**Calculated density and mean nearest-neighbour distance of crystals that contain platinum**

For 12 crystals that contain platinum, the density and mean nearest-neighbour distance were obtained from r2SCAN calculations carried out with the unnamed code, and the results are collected in the following table.

\begin{tabular}{lrrr}
\hline
crystal & structure & density (g/cm³) & mean nearest-neighbour distance (Å) \\
\hline
GdPt3 & Cu3Au type & 17.642 & 2.9126 \\
Zr2Pt3Ir3B2 & P4mm & 15.248 & 2.2240 \\
MnGaPt2 & Heusler & 14.445 & 2.6786 \\
PtN2 & Pa-3 & 13.230 & 1.6393 \\
Fe3Pt & Cu3Au type & 11.467 & 2.6479 \\
Ni2PdPtGe4 & Pm & 9.930 & 2.3926 \\
La4Pt4BiSb3 & P-43m & 9.812 & 2.9547 \\
Cu2PtO4 & I4\_1/a & 8.531 & 1.8809 \\
Al6Ni2PtRh3 & P4mm & 8.371 & 2.5417 \\
Ti4Ni3PtSi4 & Pm & 6.960 & 2.4044 \\
Co3Pt2Si10 & R-3m & 6.795 & 2.3130 \\
Co3PtSi8 & C2/m & 6.230 & 2.3001 \\
\hline
\end{tabular}

In these data the mean nearest-neighbour distance shows no consistent dependence on the density. At the upper end of the range of densities stands GdPt3 with 17.642 g/cm³, and at the lower end Co3PtSi8 with 6.230 g/cm³.